Crystals that contain silicon: band gap, bulk modulus and elastic constant C11

The table gives band gap, bulk modulus and elastic constant C11 of 17 crystals that contain silicon. These are calculated values, obtained with PBE in GPAW.

```
crystal,band gap (eV),bulk modulus (GPa),C11 (GPa)
MnFe2Si (Heusler),0.00,240.11,245.8
Si2Sn (P-3m1),0.00,63.45,123.2
TaNbSi (P3m1),0.00,160.88,204.3
Si6SnC (R3m),0.00,91.98,173.2
MnCo2Si (Heusler),0.00,222.96,318.5
MnNi2Si (Heusler),0.00,184.00,184.4
Si2Ge3Sn (P3m1),0.00,61.62,120.5
RuSi (CsCl type),0.00,251.89,487.8
Si3Sn (R3m),0.20,68.75,134.9
Si7Ge (P-43m),0.42,85.26,147.0
Si2Ge (I4_1/amd),0.49,79.63,164.6
Si3PbC4 (P3m1),0.53,169.36,357.0
ZrPtSi (half-Heusler),1.31,154.69,219.8
ZrSi5N8 (R-3m),1.57,244.59,526.9
GeSiC2 (P6_3mc),2.30,194.83,433.3
SnSiO4 (F-43m),2.81,105.26,119.9
ZrSiO4 (F-43m),4.94,102.08,120.0
```

Sorting by elastic constant C11 roughly sorts by bulk modulus too. A higher elastic constant C11 mostly means a higher bulk modulus. Compare Si3Sn and SnSiO4. Elastic constant C11: 134.9 GPa and 119.9 GPa. Bulk modulus: 68.75 GPa and 105.26 GPa. So Si3Sn has the higher elastic constant C11 but the lower bulk modulus. Grouped by whether they contain tin: mean elastic constant C11 is 134.3 GPa for the 5 that do and 284.1 GPa for those that do not.

Band gaps from PBE are usually smaller than measured ones.